# Calculated minimum direct gap and ionisation energy of films that contain chlorine

We calculated the minimum direct gap and ionisation energy of 9 films that contain chlorine with HSE06, using VASP 6.6.1, and list them in the following table. Before the property calculations, each structure was relaxed with PBEsol.

| crystal | crystal structure | film | minimum direct gap (eV) | ionisation energy (eV) |
|---|---|---|---|---|
| Cu5I2Cl3(110) | – | 9 Å, I at the surface | 2.02 | 5.4 |
| Cd2AsCl(11-20) | P3m1 | 8.9 Å | 1.44 | 5.5 |
| Tl2BrCl(11-20) | R-3m | 6.8 Å | 2.68 | 5.8 |
| AgCl(001) | – | 11 Å, Ag at the surface | 3.84 | 6.4 |
| Zn2NCl(100) | Pna2_1 | 9.1 Å | 3.15 | 6.4 |
| CsTlCl2(001) | – | 14 Å, Tl at the surface | 4.52 | 6.8 |
| KCl(001) | rock salt | 12.5 Å | 6.24 | 7.2 |
| LaCl3(0001) | P6_3/m | 6.5 Å | 5.54 | 7.7 |
| NaLiCl2(110) | P4/mmm | 8.1 Å | 6.55 | 7.7 |

The largest minimum direct gap in the table belongs to NaLiCl2(110) (6.55 eV), the smallest minimum direct gap to Cd2AsCl(11-20) (1.44 eV). Crystals with a larger minimum direct gap tend to have a higher ionisation energy as well. Cu5I2Cl3(110) runs against this trend: its minimum direct gap is larger than that of Cd2AsCl(11-20) (2.02 eV against 1.44 eV), yet its ionisation energy is lower (5.4 eV against 5.5 eV).